### Table of calculated surface energy, electron affinity, minimum direct gap and ionisation energy: films with (010) faces

The values in this table come from PBEsol calculations in VASP and cover the surface energy, electron affinity, minimum direct gap and ionisation energy of 13 films with (010) faces.

```
crystal          crystal structure    film  surface energy (J/m²)  electron affinity (eV)  minimum direct gap (eV)  ionisation energy (eV)
YSc2AlN4(010)                   Cm   6.3 Å                    2.3                     2.1                     1.70                    3.73
YScN2(010)                    C2/m   9.9 Å                    2.3                     2.6                     0.68                    3.15
NbAlO4(010)               P2_12_12   9.9 Å                    1.3                     4.2                     2.36                    6.61
ScAlGaN3(010)                 Imm2   8.7 Å                    1.1                     2.7                     1.85                    4.54
ScIn2Cu3O6(010)               C2/m  14.8 Å                    1.0                     3.7                     0.69                    4.40
Al3Ga2P4N(010)                  Cm   7.4 Å                    0.9                     4.1                     1.49                    5.56
AlGaPN(010)                     Cm   7.0 Å                    0.8                     3.9                     0.97                    4.91
AlInAsP(010)                    Cc   8.2 Å                    0.7                     4.1                     1.61                    5.36
LiInF4(010)                   Pbcn  11.7 Å                    0.6                     6.1                     3.24                    9.31
SnPb4Se5(010)                 R-3m   8.6 Å                    0.4                     3.8                     0.83                    4.54
BaSbBr(010)                   Fdd2   7.7 Å                    0.3                     3.0                     0.32                    3.24
Ge2SnTe3(010)                   Cm   4.2 Å                    0.3                     4.0                     0.62                    4.42
Na2LiN3O6(010)                Imm2  15.4 Å                    0.2                     3.0                     2.25                    5.08
```

Of all entries, LiInF4(010) reaches the highest ionisation energy (9.31 eV), while YScN2(010) shows the lowest (3.15 eV). Crystals with a larger electron affinity mostly have a higher ionisation energy as well. Ge2SnTe3(010) departs from this tendency: its electron affinity is larger than that of Na2LiN3O6(010) (4.0 eV against 3.0 eV), yet its ionisation energy is lower (4.42 eV against 5.08 eV). ScIn2Cu3O6(010) and ScAlGaN3(010) also depart from the tendency: ScIn2Cu3O6(010) has the larger electron affinity (3.7 eV against 2.7 eV), yet its ionisation energy is lower (4.40 eV against 4.54 eV). Averaged over the 3 crystals that contain indium, the ionisation energy is 6.36 eV, compared with 4.58 eV for the rest.